Calculated electron affinity and band gap of films that contain sodium

Using the unnamed code with r2SCAN, I calculated the electron affinity and band gap of 11 films that contain sodium, and these are the values. The calculations start from structures previously relaxed with PBE.

```
crystal,crystal structure,film,electron affinity (eV),band gap (eV)
K2NaAlAs2(010),Ibam,22.7 Å,0.850,1.187
NaLaO2(110),–,"8 Å, La at the surface",1.292,2.185
Na5La3Dy2O10(110),–,"8 Å, Dy at the surface",1.745,1.360
NaFeO2(11-20),R-3m,6.1 Å,1.797,0.777
Na5La3Lu2O10(110),–,"8 Å, Lu at the surface",1.942,2.515
NaLaSeO(11-20),R3m,12.0 Å,2.034,2.229
NaNbO3(10-11),R-3,17.9 Å,2.574,4.268
Na6BiSb(11-20),P-6m2,13.6 Å,3.248,0.371
NaNdS2(11-20),R-3m,4.1 Å,3.570,1.645
Na2FeCoF6(110),C2/m,8.9 Å,3.770,0.265
Na3ScCl6(010),P2_1/c,3.6 Å,4.305,2.721
```

Na3ScCl6(010) has the largest electron affinity in the table (4.305 eV), and K2NaAlAs2(010) has the smallest electron affinity (0.850 eV). Across these crystals, the band gap shows no clear dependence on the electron affinity. The mean electron affinity is 1.897 eV for the 6 crystals that contain oxygen and 3.149 eV for the remaining ones.